I ran PBE+D3(BJ) calculations in the unnamed code for 12 crystals of three elements, and the table gives the resulting maximum atomic spin moment, density and mean nearest-neighbour distance.

| crystal | max. spin moment of an atom (μB) | density (g/cm³) | mean nearest-neighbour distance (Å) |
|---|---|---|---|
| V2Te3Se (P-3m1) | 0.80 | 6.86 | 2.616 |
| Ta3VSe8 (P3m1) | 0.85 | 8.28 | 2.566 |
| VReS4 (P-3m1) | 0.45 | 6.16 | 2.362 |
| V2Se3S (P-3m1) | 0.76 | 5.54 | 2.431 |
| VSeS (P-6m2) | 0.69 | 5.02 | 2.396 |
| ScVBr6 (P-31m) | 1.73 | 4.10 | 2.553 |
| V2Se3S (P3m1) | 0.72 | 5.67 | 2.429 |
| VPtS4 (P2/m) | 1.03 | 5.96 | 2.373 |
| Zn3Cu5O8 (P4mm) | 0.13 | 5.45 | 1.963 |
| ZrVS4 (P-6m2) | 0.72 | 3.93 | 2.466 |
| YVSe4 (P-6m2) | 0.96 | 5.53 | 2.675 |
| VSnSe4 (P-3m1) | 1.25 | 6.00 | 2.612 |

Zn3Cu5O8 shows the smallest maximum atomic spin moment (0.13 μB), and ScVBr6 the largest (1.73 μB). The mean nearest-neighbour distance and the maximum atomic spin moment broadly rise together. Crystals with a larger mean nearest-neighbour distance mostly also have a larger maximum atomic spin moment. This does not hold for ZrVS4 and VPtS4. Although the mean nearest-neighbour distance of ZrVS4 is larger (2.466 Å compared with 2.373 Å), its maximum atomic spin moment is smaller (0.72 μB compared with 1.03 μB). Likewise, V2Te3Se has a larger mean nearest-neighbour distance than ScVBr6 (2.616 Å compared with 2.553 Å), while the maximum atomic spin moment of V2Te3Se, 0.80 μB, is smaller than the 1.73 μB found for ScVBr6. Ta3VSe8 and ScVBr6 are practically equal in mean nearest-neighbour distance (2.566 Å, 2.553 Å) yet differ clearly in maximum atomic spin moment (0.85 μB, 1.73 μB).